The table below lists the band gaps of 13 crystals that contain indium, calculated with rSCAN in GPAW. All structures were first relaxed with PBEsol and then used unchanged in the calculations. The mean atomic mass column is taken from the formula rather than from the calculations.

| crystal | structure | mean atomic mass (u) | band gap (eV) |
|---|---|---|---|
| Sc2GaInO6 | R3 | 37.0 | 3.94 |
| ScGa2InO6 | P-3m1 | 39.5 | 2.72 |
| Ga3InO6 | R32 | 42.0 | 2.50 |
| GaInCu2S4 | I-4 | 55.0 | 0.83 |
| GaInCu2Te4 | I-4 | 102.8 | 0.63 |
| InCuTe2 | I-42d | 108.4 | 0.45 |
| GaInSbAs | P3m1 | 95.3 | 0.15 |
| Li2InPd | F-43m | 58.8 | 0.00 |
| LaGaIn | P-6m2 | 107.8 | 0.00 |
| GaInTe2 | Pmn2_1 | 109.9 | 0.00 |
| InAg | P3m1 | 111.3 | 0.00 |
| In4Au | C2/m | 131.2 | 0.00 |
| In2TeO2 | I4/mmm | 77.8 | 0.00 |

- The 4 crystals that contain oxygen have a mean band gap of 2.29 eV, compared with 0.23 eV for the rest.
- Sorting the table by mean atomic mass shows the band gap generally decreasing, with some exceptions.
- For InCuTe2 and Li2InPd the pattern is reversed: InCuTe2 has the higher mean atomic mass (108.4 u vs 58.8 u) but the larger band gap (0.45 eV vs 0.00 eV).